Crystals of three elements: band gap and effective electron mass

Ran 6 crystals of three elements in GPAW with rSCAN. The table lists the resulting band gap and effective electron mass. Note on geometry. Relaxed earlier with PBEsol, a different method. Not computed: mean atomic mass. It is fixed by the formula.

```
crystal               band gap (eV)  electron mass (mₑ)  mean atomic mass (u)
VCoSi (half-Heusler)            0.8                 0.4                 45.99
KSnP (P6_3mc)                   1.2                 0.3                 62.93
K5AgSe3 (P-62m)                 1.4                 0.3                 60.03
NaScSe2 (R-3m)                  1.6                 0.7                 56.47
NaYSe2 (R-3m)                   2.2                 0.5                 67.46
Ba2SrCl6 (P-62m)                4.8                 0.6                 63.89
```

Largest value of band gap is for Ba2SrCl6 (4.8 eV). Smallest is for VCoSi (0.8 eV). Trend: higher mean atomic mass, larger band gap. It holds for most rows, not all. One case that does not fit: KSnP against NaScSe2. The mean atomic mass of KSnP is higher (62.93 u against 56.47 u). Its band gap is smaller (1.2 eV against 1.6 eV).